# Computed values of maximum atomic spin moment and density of states near the Fermi level for point defects in crystals that contain vanadium

The table lists the maximum atomic spin moment and density of states near the Fermi level of 17 point defects in crystals that contain vanadium, as calculated with PBEsol in Quantum ESPRESSO 7.5.

```
crystal  crystal structure                                                               defect  max. spin moment of an atom (μB)  DOS within 0.4 eV of the Fermi level (states/eV per atom)
VAlHN2               P-6m2  V vacancy, +2% biaxial strain in the (0001) plane, cell of 34 atoms                               0.0                                                       0.22
VO2               P4_2/mnm                                                             12.5% Bi                               0.8                                                       0.42
VFeRu2             Heusler                                           Mo-doped, cell of 32 atoms                               3.0                                                       0.90
Nb4VSe8           P6_3/mmc                     V-on-Nb antisite (site 2 of 2), cell of 26 atoms                               1.6                                                       0.43
V2CO2                    –                                    Sc-doped, sheet, cell of 20 atoms                               0.4                                                       0.55
TiVO4                 Cmmm                                                               25% Cl                               1.3                                                       0.56
NbV3O8                Pmm2                                                              12.5% N                               0.5                                                       0.35
VFeN2                P-4m2                                           Mn-doped, cell of 32 atoms                               0.1                                                       0.81
Mg4VN4               P-43m                                                              6.25% C                               0.7                                                       0.31
ZrV              CsCl type                                   Zr-on-V antisite, cell of 32 atoms                               1.8                                                       1.37
VAlFe2             Heusler                                  Fe-on-Al antisite, cell of 32 atoms                               2.7                                                       0.41
VCuSeS                Pmm2                                                               25% Cd                               1.7                                                       0.41
TiVC2               P4/mmm                                           Mn-doped, cell of 32 atoms                               1.7                                                       0.43
VMoN2                 P3m1                                                               25% Fe                               2.7                                                       0.45
VClO                     –                                                         25% S, sheet                               1.4                                                       0.67
NbVC2                P-6m2                                          V vacancy, cell of 35 atoms                               0.0                                                       0.64
VWN2                 P-6m2                                                             11.1% Co                               1.6                                                       0.44
```

The maximum atomic spin moment and the density of states near the Fermi level do not appear to be related in any clear way here.